This entry collects volume per atom, elastic constant C12 and Young's modulus for 12 crystals that contain tin. The values come from PBE calculations carried out in CP2K. The mean atomic mass is not a calculated result but follows directly from the formula.

| crystal | volume per atom (Å³) | C12 (GPa) | mean atomic mass (u) | Young's modulus (GPa) |
|---|---|---|---|---|
| Rb2SnBr6 (Fm-3m) | 37.28 | 7.34 | 85.45 | 12.9 |
| NaSnSb (P4/nmm) | 34.36 | 20.25 | 87.82 | 7.3 |
| SiSn2Pb7 (R3m) | 40.17 | 20.68 | 171.59 | 33.4 |
| SnPb6Se7 (R-3) | 29.72 | 23.21 | 136.76 | 72.0 |
| SiSn2Pb (R3m) | 34.32 | 24.78 | 118.18 | 51.7 |
| Si3Ge3Sn4 (R3m) | 27.80 | 29.18 | 77.70 | 77.7 |
| Si6SnPb (R3m) | 24.26 | 38.56 | 61.80 | 105.9 |
| LaSn3 (Cu3Au type) | 28.73 | 42.60 | 123.76 | 62.8 |
| SnPb3S4 (P4/mmm) | 27.08 | 51.78 | 108.57 | 75.1 |
| MgSnN2 (R3m) | 14.81 | 71.53 | 42.76 | 140.0 |
| CoNi3Sn4 (R3) | 16.93 | 100.18 | 88.73 | 18.9 |
| MgSnO3 (R-3) | 11.96 | 103.67 | 38.20 | 186.4 |

- Crystals with a larger volume per atom generally have a lower Young's modulus, though not without exception.
- The tendency does not hold for SnPb6Se7 and CoNi3Sn4. Although SnPb6Se7 has a larger volume per atom (29.72 Å³, against 16.93 Å³ for CoNi3Sn4), its Young's modulus of 72.0 GPa is higher than the 18.9 GPa of CoNi3Sn4.
- In terms of Young's modulus, MgSnO3 comes top with 186.4 GPa and NaSnSb bottom with 7.3 GPa.

The densities are probably slightly low, since PBE usually gives volumes a little larger than measured.